**Crystals that contain sulfur: mean nearest-neighbour distance, formation energy, effective electron mass and effective hole mass**

This table lists the mean nearest-neighbour distance, formation energy, effective electron mass and effective hole mass of 8 crystals that contain sulfur, calculated with LDA in CP2K.

| crystal | mean nearest-neighbour distance (Å) | formation energy (eV/atom) | electron mass (mₑ) | hole mass (mₑ) |
|---|---|---|---|---|
| GaAg2BSe3S (P1) | 2.1561 | -0.2997 | 0.1 | 0.7 |
| Zn3PbS4 (P3m1) | 2.3520 | -0.7428 | 0.6 | 0.5 |
| AlGaIn2S6 (R3) | 2.4285 | -0.8182 | 0.1 | 0.6 |
| AlGa2InS6 (R3) | 2.3849 | -0.8213 | 0.1 | 0.6 |
| Mg5Te4S (R3m) | 2.6699 | -0.9033 | 0.2 | 0.4 |
| MgZnSeS (P3m1) | 2.3933 | -1.0102 | 0.2 | 0.4 |
| Zr2CdHgS6 (R32) | 2.4719 | -1.1188 | 0.4 | 0.4 |
| Cs2TiAg2S4 (P4_2/mcm) | 2.5932 | -1.1553 | 0.8 | 0.5 |

The mean nearest-neighbour distance and the formation energy broadly move in opposite directions: where the mean nearest-neighbour distance is larger, the formation energy is usually lower. Mg5Te4S and Zr2CdHgS6 run against the tendency: with a mean nearest-neighbour distance of 2.6699 Å against 2.4719 Å, Mg5Te4S has the larger mean nearest-neighbour distance, whereas its formation energy, -0.9033 eV/atom against -1.1188 eV/atom, is higher. Values of the mean nearest-neighbour distance lie between 2.1561 Å, for GaAg2BSe3S, and 2.6699 Å, for Mg5Te4S.